**Calculated distance to the site's neighbours and substitution energy of point defects in crystals that contain phosphorus**

This table collects our PBEsol results for the distance to the site's neighbours and substitution energy of 7 point defects in crystals that contain phosphorus. We run all calculations in the unnamed code.

```
crystal      crystal structure                      defect  mean distance to neighbours (Å)  substitution energy (eV)
ZnSnP2                   I-42d   B-doped, cell of 40 atoms                            2.036                      0.98
CdSiP2                   I-42d   N-doped, cell of 32 atoms                            2.104                     -0.02
BaLiP                    P-62m   C-doped, cell of 27 atoms                            3.037                      5.22
In3AgP2Se2               P-4m2  Si-doped, cell of 32 atoms                            2.543                      1.34
Al3In5Sb6P2                 Pm  Si-doped, cell of 32 atoms                            2.503                      1.21
CuPN2                    I-42d   F-doped, cell of 32 atoms                            1.931                      0.41
CaCuP                 P6_3/mmc  Pd-doped, cell of 24 atoms                            2.362                     -0.56
```

- The distance to the site's neighbours is largest for C-doped BaLiP, at 3.037 Å, and smallest for F-doped CuPN2, at 1.931 Å.
- We see substitution energy and distance to the site's neighbours move together in most rows: a crystal with a higher substitution energy usually has a larger distance to the site's neighbours.
- The tendency does not hold for B-doped ZnSnP2 and Pd-doped CaCuP. Although B-doped ZnSnP2 has the higher substitution energy of the two, 0.98 eV against -0.56 eV, its distance to the site's neighbours of 2.036 Å is smaller than the 2.362 Å of Pd-doped CaCuP.

Each defect is neutral, and its energy counts atoms exchanged with the pure elements.